**Calculated lattice parameter a and Debye temperature of crystals of space group Pmm2 that contain phosphorus**

Listed here are 8 crystals of space group Pmm2 that contain phosphorus with their lattice parameter a and Debye temperature, all calculated at the GFN1-xTB level using tblite.

```json
[
  {"crystal": "B3AsP2", "a (Å)": 3.27, "elastic Debye temperature (K)": 838.5},
  {"crystal": "B4SbAsP2", "a (Å)": 3.35, "elastic Debye temperature (K)": 687.0},
  {"crystal": "Al4As3P", "a (Å)": 3.94, "elastic Debye temperature (K)": 352.9},
  {"crystal": "Al5GaAs3P3", "a (Å)": 3.95, "elastic Debye temperature (K)": 377.0},
  {"crystal": "AlGa5As4P2", "a (Å)": 4.03, "elastic Debye temperature (K)": 292.1},
  {"crystal": "AlGaIn2P4", "a (Å)": 4.07, "elastic Debye temperature (K)": 318.0},
  {"crystal": "In2AsP", "a (Å)": 4.26, "elastic Debye temperature (K)": 211.8},
  {"crystal": "GaIn5BiP5", "a (Å)": 4.27, "elastic Debye temperature (K)": 214.8}
]
```

The highest Debye temperature belongs to B3AsP2 (838.5 K), the lowest Debye temperature to In2AsP (211.8 K). On the whole, the lattice parameter a is smaller where the Debye temperature is higher. Not every pair fits. Al5GaAs3P3 has a Debye temperature of 377.0 K and Al4As3P one of 352.9 K, yet the lattice parameter a of Al5GaAs3P3 (3.95 Å) is larger than that of Al4As3P (3.94 Å). Splitting the table, the 3 crystals that contain indium give a mean Debye temperature of 248.2 K, the remainder 509.5 K.